## Films with (100) faces and their calculated density of states near the Fermi level and mean nearest-neighbour distance

Calculations with PBE in Quantum ESPRESSO supply the density of states near the Fermi level and mean nearest-neighbour distance of the 13 films with (100) faces shown below.

| crystal | crystal structure | film | DOS within 0.2 eV of the Fermi level (states/eV per atom) | mean nearest-neighbour distance (Å) |
|---|---|---|---|---|
| Sr2CuO3(100) | Immm | 5.3 Å | 0.385 | 2.08 |
| Zr2HfN3(100) | C2/m | 13.7 Å | 0.353 | 2.22 |
| Fe2Ru(100) | Fmmm | 4.3 Å | 1.676 | 2.42 |
| Pd2SiGe(100) | Pmn2_1 | 6.9 Å | 0.376 | 2.43 |
| VNi4Mo(100) | C2/m | 4.2 Å | 1.198 | 2.45 |
| PtGe(100) | Pnma | 11.7 Å | 0.340 | 2.51 |
| Pd2PbAs2(100) | P4/nmm | 6.6 Å | 0.483 | 2.60 |
| ReW4(100) | C2/m | 6.5 Å | 1.133 | 2.62 |
| TiSi(100) | Cmmm | 5.5 Å | 0.944 | 2.65 |
| TiGa3(100) | I4/mmm | 9.5 Å | 0.733 | 2.71 |
| Ag3Pd(100) | Pnnm | 7.5 Å | 0.349 | 2.83 |
| Ag3Sn(100) | Pmmn | 4.9 Å | 0.538 | 2.99 |
| LiY3Ag(100) | – | 8 Å, Li at the surface | 1.349 | 3.04 |

No clear relation between the density of states near the Fermi level and the mean nearest-neighbour distance can be discerned in this table. With respect to density of states near the Fermi level, Zr2HfN3(100) and Ag3Pd(100) are almost alike, at 0.353 states/eV per atom and 0.349 states/eV per atom. With respect to mean nearest-neighbour distance, they are not: 2.22 Å against 2.83 Å. Of the crystals in the table, LiY3Ag(100) has the largest mean nearest-neighbour distance, at 3.04 Å, and Sr2CuO3(100) the smallest, at 2.08 Å.